The table below lists the outward shift of the neighbours and maximum shift of a host atom of 8 oxygen vacancies in crystals that contain oxygen, calculated with PBEsol in VASP.

```
crystal    crystal structure                                              defect  mean outward shift of neighbours (Å)  max. shift of a host atom (Å)
SiO2                      P1           O vacancy (site 5 of 8), cell of 23 atoms                                  -0.3                            0.3
Mg3Zn2O5                R-3m          O vacancy (next to 6 Mg), cell of 39 atoms                                   0.0                            0.0
WO2                     Cmcm                         O vacancy, cell of 23 atoms                                  -0.1                            0.4
La2LuYO6                P3m1  O vacancy (next to 3 La and 1 Y), cell of 29 atoms                                   0.0                            0.1
CsP2H5O8                 P-1           O vacancy (site 8 of 8), cell of 31 atoms                                  -0.7                            0.8
Na2LiN3O6               Imm2           O vacancy (site 1 of 2), cell of 23 atoms                                  -0.3                            0.4
MgZn5O6                 P3m1           O vacancy (site 4 of 6), cell of 35 atoms                                  -0.2                            0.3
MgSe2O5                 Pbcn           O vacancy (site 2 of 3), cell of 31 atoms                                  -0.1                            0.2
```

The outward shift of the neighbours and the maximum shift of a host atom tend to move in opposite directions: crystals with a larger outward shift of the neighbours mostly show a smaller maximum shift of a host atom. Compared with the O vacancy in SiO2, the O vacancy in WO2 has the larger outward shift of the neighbours (-0.1 Å against -0.3 Å) and nevertheless the larger maximum shift of a host atom (0.4 Å against 0.3 Å), contrary to the tendency.